# Calculated lattice parameter a and density for crystals of space group P6/mmm that contain iridium

The rows hold 11 crystals of space group P6/mmm that contain iridium. Their lattice parameter a and density are calculated values, obtained with PBEsol in VASP.

| crystal | a (Å) | density (g/cm³) |
|---|---|---|
| LaIr3Pb2 | 5.810 | 15.0 |
| LaIr3SiGe | 5.603 | 13.3 |
| IrSn | 5.596 | 13.2 |
| BaTiIr6Si4 | 5.545 | 12.3 |
| BaZrIr6Si4 | 5.538 | 12.6 |
| BaHfIr6Si4 | 5.537 | 13.4 |
| CeIr3B2 | 5.456 | 15.3 |
| MgGa6Ir6 | 5.399 | 13.0 |
| LuIr3B2 | 5.393 | 16.4 |
| LaIr5 | 5.317 | 17.4 |
| YCo3Ir2 | 4.988 | 12.2 |

LaIr3Pb2 has the largest lattice parameter a in the table, 5.810 Å. YCo3Ir2 has the smallest lattice parameter a, 4.988 Å. Across these rows, density and lattice parameter a vary without a clear pattern. Replacing one element by the next in its group gives BaTiIr6Si4 5.545 Å, BaZrIr6Si4 5.538 Å, BaHfIr6Si4 5.537 Å. The lattice parameter a decreases each time.

A calculation like this says nothing about synthesis. Some of these crystals exist only on paper.